Crystals of the CsCl type and their density, mean nearest-neighbour distance and Young's modulus

For 11 crystals of the CsCl type, this entry gives density, mean nearest-neighbour distance and Young's modulus as obtained from PBE calculations in GPAW. The column of mean atomic masses is taken from the formulas and not from the calculations.

| crystal | mean atomic mass (u) | density (g/cm³) | mean nearest-neighbour distance (Å) | Young's modulus (GPa) |
|---|---|---|---|---|
| YMg | 57 | 3.4 | 3.2898 | 55.22 |
| CaY | 64 | 3.0 | 3.5968 | 32.81 |
| ScRu | 73 | 7.3 | 2.7788 | 144.33 |
| TiRu | 74 | 8.5 | 2.6679 | 278.05 |
| YZn | 77 | 5.6 | 3.0945 | 84.92 |
| CuRu | 82 | 10.6 | 2.5624 | 171.25 |
| ZrRu | 96 | 9.2 | 2.8280 | 209.25 |
| InPd | 111 | 10.2 | 2.8592 | 77.42 |
| HfRu | 140 | 13.6 | 2.8123 | 252.34 |
| AuPd | 152 | 15.0 | 2.7956 | 86.73 |
| AgPb | 158 | 10.7 | 3.1672 | 19.23 |

Crystals with a higher Young's modulus tend to have a smaller mean nearest-neighbour distance. ZrRu runs against this tendency: its Young's modulus of 209.25 GPa is higher than that of ScRu (144.33 GPa), yet its mean nearest-neighbour distance, 2.8280 Å, is larger than the 2.7788 Å of ScRu. Another exception is formed by HfRu and CuRu, since HfRu combines the higher Young's modulus (252.34 GPa, versus 171.25 GPa for CuRu) with a mean nearest-neighbour distance that is larger (2.8123 Å, versus 2.5624 Å).